Below are calculated minimum direct gaps for 8 crystals that contain potassium. The values come from LDA calculations run in GPAW. Structure relaxation was done separately, with PBE, before these calculations. Unlike the other columns, the mean atomic mass does not come from the calculations but from the formula.

```
crystal	structure	mean atomic mass (u)	minimum direct gap (eV)
K5AgSe3	P-62m	60.0	0.90
KMgAs	P4/nmm	46.1	0.95
KHfAsCl2	P-6m2	72.7	0.95
K3Ta2NbO9	P-3m1	47.7	1.97
KScBr4	Cmmm	67.3	2.26
KLaTi2O6	Pmm2	37.0	2.41
KLaTi2O6	Amm2	37.0	2.43
KLaZr2O6	Pmma	45.6	3.36
```

Minimum direct gap and mean atomic mass mostly move in opposite directions in this set. KScBr4 and KMgAs do not follow this: KScBr4 has the larger minimum direct gap (2.26 eV against 0.95 eV), but its mean atomic mass is higher (67.3 u against 46.1 u). Splitting the table into the 3 crystals that contain lanthanum and the rest gives mean minimum direct gaps of 2.73 eV and 1.41 eV. KLaZr2O6 marks the upper end of the minimum direct gap range with 3.36 eV, and K5AgSe3 the lower end with 0.90 eV.